# Maximum gap near the Fermi level and maximum atomic spin moment of point defects in crystals that contain bismuth

This entry collects calculated values of the maximum gap near the Fermi level and maximum atomic spin moment for 8 point defects in crystals that contain bismuth. All calculations were carried out in the unnamed code at the HSE06 level. All structures used here were previously relaxed with r2SCAN.

| crystal | crystal structure | defect | max. gap near the Fermi level (eV) | max. spin moment of an atom (μB) |
|---|---|---|---|---|
| InAg2BiS4 | Pmn2_1 | Sn-doped, cell of 32 atoms | 0.9 | 0.14 |
| Ti4Bi2O11 | C2/m | Ge-doped, cell of 51 atoms | 2.2 | 0.17 |
| KBi2SbO6 | R3 | K vacancy, cell of 39 atoms | 2.5 | 0.15 |
| BiVO4 | I4_1/amd | 25% W | 2.8 | 0.42 |
| GeBi2O5 | Cmc2_1 | F interstitial, cell of 33 atoms | 2.8 | 0.30 |
| BiFeO3 | R3c | Cr-doped, cell of 30 atoms | 3.0 | 4.09 |
| SrBiClO2 | Cmcm | 16.7% Se | 3.2 | 0.59 |
| MoBiF6 | R-3 | Mo-on-Bi antisite, cell of 32 atoms | 3.3 | 2.08 |

The maximum gap near the Fermi level and the maximum atomic spin moment tend to increase together: where the maximum gap near the Fermi level is larger, the maximum atomic spin moment is mostly larger too. The tendency does not hold for the K vacancy in KBi2SbO6 and Ge-doped Ti4Bi2O11. With a maximum gap near the Fermi level of 2.5 eV, the K vacancy in KBi2SbO6 exceeds Ge-doped Ti4Bi2O11 (2.2 eV) in this respect, but its maximum atomic spin moment of 0.15 μB is smaller than that of Ge-doped Ti4Bi2O11, which is 0.17 μB. Among the crystals listed, the Mo-on-Bi antisite in MoBiF6 has the largest maximum gap near the Fermi level, at 3.3 eV, and Sn-doped InAg2BiS4 the smallest, at 0.9 eV.